### A look at the gap between filled and empty levels, defect formation energy and maximum shift of a host atom of point defects in crystals that contain barium

Here are 10 point defects in crystals that contain barium, each with its gap between filled and empty levels, defect formation energy and maximum shift of a host atom. None of these numbers is measured. They come from PBE calculations that I ran in VASP.

| crystal | crystal structure | defect | gap between filled and empty levels (eV) | defect formation energy (eV) | max. shift of a host atom (Å) |
|---|---|---|---|---|---|
| BaSi2 | Pnma | Ba vacancy (9-fold site), cell of 23 atoms | 0.000 | 4.19 | 0.21 |
| Ba2ScTaO6 | Pmm2 | H interstitial, cell of 31 atoms | 0.000 | 0.85 | 0.28 |
| BaZrO3 | cubic perovskite | Zr-on-Ba antisite, cell of 40 atoms | 0.000 | 3.81 | 0.44 |
| BaTiO3 | R3m | Ba vacancy, cell of 34 atoms | 0.000 | 8.51 | 0.10 |
| Ba2ZrTiO6 | P4mm | O vacancy (next to 2 Zr), cell of 29 atoms | 0.000 | 6.53 | 0.07 |
| BaTiTe2H2 | Pmm2 | H vacancy (1-fold site), +0.75% biaxial strain in the (100) plane, cell of 23 atoms | 0.122 | 0.21 | 0.15 |
| BaSrCd4As4 | P-3m1 | Ba-on-Cd antisite (site 1 of 2), cell of 30 atoms | 0.286 | -0.31 | 0.25 |
| Ba2TiPbO6 | Fm-3m | Pb-on-Ba antisite, cell of 30 atoms | 1.291 | 4.13 | 0.20 |
| BaCaTi2O6 | Amm2 | Ti vacancy, cell of 29 atoms | 1.847 | 11.48 | 1.51 |
| Ba6SiGeO10 | I-42m | O vacancy (next to 1 Si), cell of 35 atoms | 2.143 | 5.67 | 0.12 |

There is no obvious pattern connecting the maximum shift of a host atom with the gap between filled and empty levels in this set. I treat the defects as neutral and quote their energies for atoms exchanged with the pure elements.